# Crystals that contain fluorine, calculated bulk modulus and band gap

This table contains 9 crystals that contain fluorine and their bulk modulus and band gap, each calculated with LDA in the unnamed code. The band gaps from LDA are, as a rule, underestimates of the measured values.

| crystal | structure | bulk modulus (GPa) | band gap (eV) |
|---|---|---|---|
| HgF2 | fluorite | 119 | 0.7 |
| HgF | I4/mmm | 47 | 1.3 |
| TiOF2 | P4_2/mmc | 157 | 2.0 |
| KCdF3 | cubic perovskite | 74 | 2.8 |
| PbF2 | fluorite | 88 | 4.2 |
| LaOF | P4/nmm | 128 | 4.6 |
| YOF | R-3m | 160 | 5.0 |
| BaLiF3 | cubic perovskite | 93 | 6.7 |
| CsCaF3 | cubic perovskite | 65 | 7.3 |

No consistent relation between the bulk modulus and the band gap is apparent here. Although TiOF2 and YOF differ little in bulk modulus, with 157 GPa and 160 GPa, the band gap is 2.0 eV for TiOF2 and 5.0 eV for YOF. The band gap ranges from 0.7 eV for HgF2 to 7.3 eV for CsCaF3.